### A comparison of volume per atom, maximum zone-centre phonon frequency without LO shift and bulk modulus among crystals that contain gallium

The volume per atom, maximum zone-centre phonon frequency without LO shift and bulk modulus shown below for 7 crystals that contain gallium were calculated with PET-MAD-S 1.6, with every run done in UPET.

```
crystal     structure  volume per atom (Å³)  max. phonon at Γ, no LO shift (cm⁻¹)  bulk modulus (GPa)
Al4Ga4SbP7         Pm                  21.3                                   449                  75
Ga2InBi2As      I-4m2                  30.8                                   221                  44
Sc5GaN6          P2/m                  11.0                                   680                 204
GaInBi2          P3m1                  35.3                                   175                  37
Hf2GaC           R-3m                  16.2                                   595                 137
Ga2O3            R-3c                   9.7                                   685                 222
AlGa2SbP2          Cm                  22.9                                   420                  68
```

GaInBi2 and Ga2O3 mark the lower and upper limits of the maximum zone-centre phonon frequency without LO shift, with 175 cm⁻¹ and 685 cm⁻¹ respectively. The volume per atom and the maximum zone-centre phonon frequency without LO shift put the crystals in opposite order, with no exception.